The table summarizes LDA results from VASP 6.6.1 for the band gap and ionisation energy of 6 films with (001) faces that contain silicon. The structures used here come from a prior relaxation with PBEsol.

```
crystal      crystal structure              film  band gap (eV)  ionisation energy (eV)
Si(001)                   C2/m  17.3 Å, H-capped           0.67                     5.0
Si3Ge2(001)               C2/m  16.0 Å, H-capped           0.86                     4.8
SiGe(001)                 Pmma  16.6 Å, H-capped           0.70                     4.7
SiGeO4(001)            P-42_1m             5.6 Å           2.72                     8.3
CaMgSi(001)               Pnma             8.2 Å           0.18                     2.9
SiO2(001)             P4_12_12             5.3 Å           3.30                     8.0
```

- The band gap and the ionisation energy tend to rise together, with a larger band gap generally accompanied by a higher ionisation energy.
- Si3Ge2(001) does not fit this tendency: its band gap is larger than that of Si(001) (0.86 eV against 0.67 eV), yet its ionisation energy is lower (4.8 eV against 5.0 eV).
- Among these crystals, SiO2(001) has the largest band gap at 3.30 eV, while CaMgSi(001) has the smallest at 0.18 eV.